# Crystals that contain gallium, calculated Debye temperature and Young's modulus

We calculated the Debye temperature and Young's modulus of 9 crystals that contain gallium with MACE-MPA-0, using MACE. The results are collected in the table.

\begin{tabular}{lrr}
\hline
crystal & elastic Debye temperature (K) & Young's modulus (GPa) \\
\hline
Al2Ga2Bi2S9 (Pbam) & 260.93 & 52.9 \\
GaIn3S6 (R3) & 257.22 & 58.2 \\
GaNiPdAs (Pmn2\_1) & 277.49 & 95.9 \\
GaB5Sb5As (Cm) & 332.57 & 109.1 \\
ScTaGa2Pd2 (Pmc2\_1) & 280.50 & 119.0 \\
Gd3GaO6 (R3) & 345.42 & 125.6 \\
Li4Al3GaO8 (C2) & 627.71 & 129.2 \\
GdGa3O6 (R3) & 440.09 & 159.0 \\
VGaC2 (P6\_3mc) & 512.06 & 164.4 \\
\hline
\end{tabular}

At the top of the range for Young's modulus was VGaC2 with 164.4 GPa. At the bottom was Al2Ga2Bi2S9 with 52.9 GPa. In most cases, the crystals with the higher Young's modulus also showed the higher Debye temperature. An exception to this was found in GaIn3S6 compared with Al2Ga2Bi2S9: 58.2 GPa against 52.9 GPa for the Young's modulus, which is higher for GaIn3S6, but 257.22 K against 260.93 K for the Debye temperature, which is lower for GaIn3S6. Averaged over the 3 crystals that contain oxygen, the Young's modulus was 137.9 GPa. For the remaining crystals the mean was 99.9 GPa.